Here we give calculated formation energy, lattice parameter c and density for 7 crystals of space group P31m. All values come from WC runs in GPAW.

```
crystal,formation energy (eV/atom),c (Å),density (g/cm³)
Si5GeC6,-0.1490,5.103,3.70
ZrSi5C6,-0.1664,5.056,3.76
Si5SnC6,-0.0615,5.179,4.10
Al2InSi3C3N3,-0.5951,5.174,4.13
Al3Ga3Sb2As3P,-0.3004,6.725,4.50
Si5PbC6,0.0712,5.222,5.09
LiAl3Ag2Te6,-0.3421,7.432,5.66
```

In this set, the lattice parameter c is largest for LiAl3Ag2Te6 (7.432 Å) and smallest for ZrSi5C6 (5.056 Å). Broadly, a higher density goes with a larger lattice parameter c in this set.

ZrSi5C6 runs against this trend: its density is higher than that of Si5GeC6 (3.76 g/cm³ against 3.70 g/cm³), yet its lattice parameter c, at 5.056 Å, is smaller than the 5.103 Å of Si5GeC6. The 3 crystals that contain aluminium have a mean lattice parameter c of 6.444 Å, the others 5.140 Å.